Films that contain boron: net spin moment per atom, surface energy, mean nearest-neighbour distance and work function

The table covers 8 films that contain boron. Its columns give the net spin moment per atom, surface energy, mean nearest-neighbour distance and work function, as calculated with PBEsol in the unnamed plane-wave code.

```
crystal       crystal structure    film  net moment per atom (μB)  surface energy (J/m²)  mean nearest-neighbour distance (Å)  work function (eV)
CrB2(10-11)              P6/mmm   7.7 Å                       0.1                   1.56                                 1.83               5.132
EuB6(110)                 Pm-3m  14.6 Å                       1.0                   3.15                                 1.85               5.046
Co3B(001)                  Pnma  10.9 Å                       0.9                   3.06                                 1.98               5.038
FeNi3B4(010)               Amm2   7.1 Å                       0.1                   2.81                                 1.90               5.032
NdB6(110)                 Pm-3m   5.8 Å                       0.5                   3.05                                 1.85               5.021
CoNiB(010)                 Ima2   9.8 Å                       0.2                   3.26                                 2.01               4.405
FeNiB(010)                 Ima2  10.0 Å                       0.8                   3.25                                 2.04               4.054
Fe2B(100)                I4/mcm   7.5 Å                       1.3                   3.75                                 2.08               3.765
```

Crystals with a larger net spin moment per atom mostly have a higher surface energy as well. Co3B(001) goes against this tendency when set beside CoNiB(010). Its net spin moment per atom is larger (0.9 μB against 0.2 μB). Its surface energy is lower (3.06 J/m² against 3.26 J/m²). The table holds 3 crystals that contain nickel. The mean net spin moment per atom is 0.4 μB for these and 0.8 μB for the rest.